### Volume per atom, minimum direct gap and formation energy for a set of crystals that contain tellurium

The volume per atom, minimum direct gap and formation energy in the following table were computed in VASP 6.6.1 with SCAN, for 10 crystals that contain tellurium.

| crystal | volume per atom (Å³) | minimum direct gap (eV) | formation energy (eV/atom) |
|---|---|---|---|
| Ba4Te3S (Pm-3m) | 41.394 | 2.06 | -2.0775 |
| Mg2TeS (P3m1) | 27.591 | 2.08 | -1.2643 |
| BaAl2Te4 (I422) | 35.795 | 2.10 | -1.0110 |
| BaNa2SiTe4 (I-42m) | 34.918 | 1.39 | -0.9774 |
| MgCd2Te3 (P3m1) | 34.401 | 1.41 | -0.6500 |
| Zn2TeS (P3m1) | 23.743 | 0.66 | -0.6284 |
| Cd2TeS (P3m1) | 29.809 | 0.36 | -0.5759 |
| CdTe (wurtzite) | 34.893 | 1.01 | -0.4784 |
| Al2CdTe4 (spinel) | 29.152 | 1.24 | -0.4375 |
| Ge2TeSe (R3m) | 24.701 | 0.59 | -0.1084 |

The formation energy ranges from -2.0775 eV/atom for Ba4Te3S to -0.1084 eV/atom for Ge2TeSe. Looking down the columns, the crystals with the larger minimum direct gap usually have the lower formation energy.

This does not hold for BaAl2Te4 and Ba4Te3S. Although BaAl2Te4 has a larger minimum direct gap, 2.10 eV against 2.06 eV, its formation energy of -1.0110 eV/atom is higher than the -2.0775 eV/atom of Ba4Te3S. Al2CdTe4 and Zn2TeS go against the tendency as well: Al2CdTe4 has the larger minimum direct gap (1.24 eV against 0.66 eV), yet its formation energy of -0.4375 eV/atom is higher than the -0.6284 eV/atom of Zn2TeS. Compare Ba4Te3S and BaAl2Te4. Their minimum direct gaps are 2.06 eV and 2.10 eV, nearly equal, but their formation energies are -2.0775 eV/atom and -1.0110 eV/atom.